**Results for crystals that contain iron: volume per atom and density**

For 11 crystals that contain iron, the volume per atom and density come from calculations with MACE-MPA-0 in MACE 0.3.16. The table collects them. The mean atomic mass comes from the formula, not from the calculations.

\begin{tabular}{lrrr}
\hline
crystal & volume per atom (Å³) & mean atomic mass (u) & density (g/cm³) \\
\hline
FeCoPt2 (Pmmm) & 13.8 & 126 & 15.2 \\
Fe3Ni5Pt3Ir (Pmmm) & 12.9 & 103 & 13.3 \\
FeCo2Ni4Ag (Pmm2) & 12.0 & 65 & 9.0 \\
Fe5Co3 (Im-3m) & 11.7 & 57 & 8.1 \\
LaScFeBiO6 (R3) & 13.4 & 54 & 6.8 \\
Mn3GaFe3Si (R3m) & 11.7 & 54 & 7.6 \\
YFeCoB2 (I-4m2) & 12.1 & 45 & 6.2 \\
FeSi2 (P4/mmm) & 12.6 & 37 & 4.9 \\
Cs2CdFeC6N6 (Fm-3m) & 19.6 & 37 & 3.1 \\
FeCoNi2B4 (Cm) & 7.9 & 34 & 7.3 \\
AlFeO3 (R3c) & 9.7 & 26 & 4.5 \\
\hline
\end{tabular}

- Crystals with a higher density mostly have a higher mean atomic mass as well.
- FeCoNi2B4 and YFeCoB2 go against this. FeCoNi2B4 has a higher density (7.3 g/cm³ against 6.2 g/cm³), yet its mean atomic mass is lower (34 u against 45 u).
- YFeCoB2 is less dense than FeCoNi2B4, although its atoms are heavier. They take up more room. The volume per atom is 12.1 Å³ for YFeCoB2 and 7.9 Å³ for FeCoNi2B4.
- The highest density belongs to FeCoPt2, at 15.2 g/cm³. The lowest belongs to Cs2CdFeC6N6, at 3.1 g/cm³.